**Crystals of space group P3m1: minimum optical phonon frequency and elastic constant C11**

All 9 crystals of space group P3m1 in the table were run through MACE with MACE-MPA-0+D3(BJ) to obtain their minimum optical phonon frequency and elastic constant C11.

\begin{tabular}{lrr}
\hline
crystal & min. optical phonon at Γ (cm⁻¹) & C11 (GPa) \\
\hline
Si4SnC5 & 93.65 & 394.06 \\
Ga2BiN3 & 24.10 & 235.76 \\
PtSnS4 & 23.10 & 153.14 \\
BiPTe2 & 21.61 & 67.89 \\
Hg3SeS2 & 17.05 & 71.44 \\
Ga3In5S8 & 13.53 & 74.62 \\
Al8Te3Se3S2 & 13.22 & 64.66 \\
VSnS4 & 11.91 & 121.01 \\
Ga3In5Te8 & 11.54 & 54.92 \\
\hline
\end{tabular}

On the whole, elastic constant C11 and minimum optical phonon frequency rise together. Where the elastic constant C11 is higher, the minimum optical phonon frequency is mostly higher too. An exception is VSnS4 against BiPTe2. Its elastic constant C11 is higher (121.01 GPa against 67.89 GPa), yet its minimum optical phonon frequency is lower (11.91 cm⁻¹ against 21.61 cm⁻¹). Among the 3 crystals that contain tin, the mean minimum optical phonon frequency comes to 42.89 cm⁻¹, while the others have a mean of 16.84 cm⁻¹. The highest minimum optical phonon frequency in the table belongs to Si4SnC5 (93.65 cm⁻¹), the lowest minimum optical phonon frequency to Ga3In5Te8 (11.54 cm⁻¹).